Crystals of space group P-4m2 compared by minimum direct gaps

Using r2SCAN in GPAW, we computed the minimum direct gaps of 9 crystals of space group P-4m2. The table summarizes what came out. The structures used here were first relaxed with PBEsol. The tabulated values were then calculated on those fixed structures. The mean atomic mass follows from the formula, so it does not depend on the method used.

| crystal | mean atomic mass (u) | minimum direct gap (eV) |
|---|---|---|
| HgCdTe2 | 142.1 | 0.4 |
| LuTaO4 | 70.0 | 3.1 |
| Si3Sn | 50.7 | 0.7 |
| ScTaO4 | 48.3 | 3.4 |
| TiSnC2 | 47.6 | 2.0 |
| InBP2 | 46.9 | 0.6 |
| ScNbO4 | 33.6 | 2.6 |
| AlBP2 | 24.9 | 1.0 |
| AlB3P4 | 22.9 | 0.7 |

No clear trend links mean atomic mass to minimum direct gap in this set of crystals. The largest minimum direct gap in the table belongs to ScTaO4, and the smallest minimum direct gap belongs to HgCdTe2.